Lattice parameter c, mean nearest-neighbour distance, density and formation energy for crystals of space group Cm that contain carbon

This table holds lattice parameter c, mean nearest-neighbour distance, density and formation energy of 7 crystals of space group Cm that contain carbon. None of it is measured. I calculated everything with WC in SIESTA.

\begin{tabular}{lrrrr}
\hline
crystal & c (Å) & mean nearest-neighbour distance (Å) & density (g/cm³) & formation energy (eV/atom) \\
\hline
Zr5HfC3N3 & 6.54 & 2.2928 & 8.02 & -1.646 \\
Ta4Nb2AsPC4 & 5.76 & 2.1977 & 10.52 & -0.226 \\
TaWCN & 5.85 & 2.1919 & 15.31 & -0.826 \\
HfNb5C3N3 & 6.32 & 2.1819 & 8.99 & -1.150 \\
CrW2MoC4 & 5.72 & 2.1326 & 11.87 & -0.177 \\
HfTi5C3N3 & 6.12 & 2.1143 & 6.80 & -1.605 \\
Si3Ge2SnC2 & 7.31 & 2.0892 & 4.75 & 0.290 \\
\hline
\end{tabular}

The lattice parameter c is largest for Si3Ge2SnC2, with 7.31 Å, and smallest for CrW2MoC4, with 5.72 Å. A higher density tends to go with a smaller lattice parameter c, though not in every case. One exception: Zr5HfC3N3 has a higher density than HfTi5C3N3, 8.02 g/cm³ against 6.80 g/cm³, but its lattice parameter c is larger, 6.54 Å against 6.12 Å.